# Calculated mean nearest-neighbour distance, minimum direct gap and density for crystals that contain aluminium

None of the values in this table are measured. The mean nearest-neighbour distance, minimum direct gap and density of these 13 crystals that contain aluminium come from WC calculations carried out in Quantum ESPRESSO. The mean atomic mass in the table is not a calculated result. It follows directly from the chemical formula.

```
crystal                    mean nearest-neighbour distance (Å)  mean atomic mass (u)  minimum direct gap (eV)  density (g/cm³)
Al2O3 (R-3c)                                              1.87                 20.39                     5.89              3.9
AlBN2 (P3m1)                                              1.64                 16.45                     4.92              3.3
ScAlO3 (R-3c)                                             1.91                 23.99                     3.99              4.2
LaAlO3 (cubic perovskite)                                 2.05                 42.78                     3.52              6.6
RbAlO2 (Fd-3m)                                            2.14                 36.11                     3.37              3.7
Al2S3 (R-3c)                                              2.37                 30.03                     2.65              2.9
InAlN2 (P4/mmm)                                           2.21                 42.45                     2.32              6.5
LuAlP2 (P3m1)                                             2.44                 65.97                     1.72              4.5
GaAlP2 (P-4m2)                                            2.36                 39.66                     1.53              3.2
AlSb (zinc blende)                                        2.67                 74.37                     1.43              4.2
GaAlAs2 (P-4m2)                                           2.46                 61.64                     0.94              4.5
LaAlP2 (P3m1)                                             2.48                 56.96                     0.86              3.5
Al2InSb3 (P3m1)                                           2.69                 89.01                     0.66              4.8
```

Of all the crystals listed, Al2InSb3 has the largest mean nearest-neighbour distance (2.69 Å) and AlBN2 the smallest (1.64 Å). Compare mean nearest-neighbour distance and minimum direct gap and you find that the larger the mean nearest-neighbour distance, the smaller the minimum direct gap, in most but not all cases. Al2O3 and AlBN2 run against this: Al2O3 has the larger mean nearest-neighbour distance (1.87 Å against 1.64 Å), yet its minimum direct gap is larger (5.89 eV against 4.92 eV).